Ionisation energy, electron affinity and band gap of selected sheets that contain bismuth

Calculated values of ionisation energy, electron affinity and band gap are tabulated for 7 sheets that contain bismuth. The method is PBE+D3 and the program CP2K 2026.2. All structures were first relaxed using PBE+D3(BJ).

| crystal | form | ionisation energy (eV) | electron affinity (eV) | band gap (eV) |
|---|---|---|---|---|
| BiSb3Te6 | 2 layers | 4.74 | 4.30 | 0.4 |
| Bi2Te3 | 3 layers | 4.80 | 4.34 | 0.5 |
| CaBiS2F | single layer | 4.93 | 4.21 | 0.7 |
| Bi4Te5Se | 2 layers | 4.95 | 4.42 | 0.5 |
| Bi2Sb4Te3Se6 | single layer | 5.42 | 4.63 | 0.8 |
| BiIO | single layer | 6.27 | 4.61 | 1.7 |
| CdBiClO2 | 2 layers | 7.02 | 4.02 | 3.0 |

The ionisation energy ranges from 4.74 eV for BiSb3Te6 to 7.02 eV for CdBiClO2. There is a general tendency for the band gap to increase with the ionisation energy. Compare Bi4Te5Se with CaBiS2F: the ionisation energy is 4.95 eV and 4.93 eV respectively, so Bi4Te5Se has the higher ionisation energy, yet its band gap is smaller (0.5 eV against 0.7 eV). The 4 crystals that contain tellurium have a mean ionisation energy of 4.98 eV. The others average 6.07 eV.